We calculated the effective hole masses of 12 crystals that contain hafnium with r2SCAN, using VASP 6.6.1, and collected the results in the table. Unlike the other columns, the mean atomic mass comes from the chemical formula, not from the calculations.

| crystal | structure | mean atomic mass (u) | hole mass (mₑ) |
|---|---|---|---|
| HfPtSi | half-Heusler | 133.89 | 0.401 |
| La2HfS2N2 | P-6m2 | 78.35 | 0.290 |
| BaHf2SnO6 | P4/mmm | 70.90 | 0.535 |
| Hf3GeO8 | P-4m2 | 61.34 | 1.421 |
| HfSnO4 | R-3m | 60.20 | 1.097 |
| Zr3HfS8 | Amm2 | 59.05 | 0.431 |
| ZrHfO4 | R-3m | 55.62 | 0.710 |
| Hf2SiSnO8 | Immm | 52.65 | 1.979 |
| HfGeO4 | R-3m | 52.52 | 0.959 |
| Zr3HfO8 | Pmmm | 48.35 | 1.942 |
| HfAl2O5 | Cmcm | 39.06 | 1.091 |
| HfSi2GeO8 | C2/m | 36.27 | 1.481 |

Crystals with a higher mean atomic mass mostly have a smaller effective hole mass. An exception is Hf3GeO8: its mean atomic mass is higher than that of ZrHfO4 (61.34 u against 55.62 u), yet its effective hole mass is larger (1.421 mₑ against 0.710 mₑ). Hf2SiSnO8 has the largest effective hole mass, 1.979 mₑ, and La2HfS2N2 the smallest, 0.290 mₑ. Mean effective hole mass: 1.246 mₑ for the 9 crystals that contain oxygen, 0.374 mₑ for all others. Hf2SiSnO8 and HfGeO4 have nearly the same mean atomic mass (52.65 u and 52.52 u), but their effective hole mass differs clearly: 1.979 mₑ against 0.959 mₑ.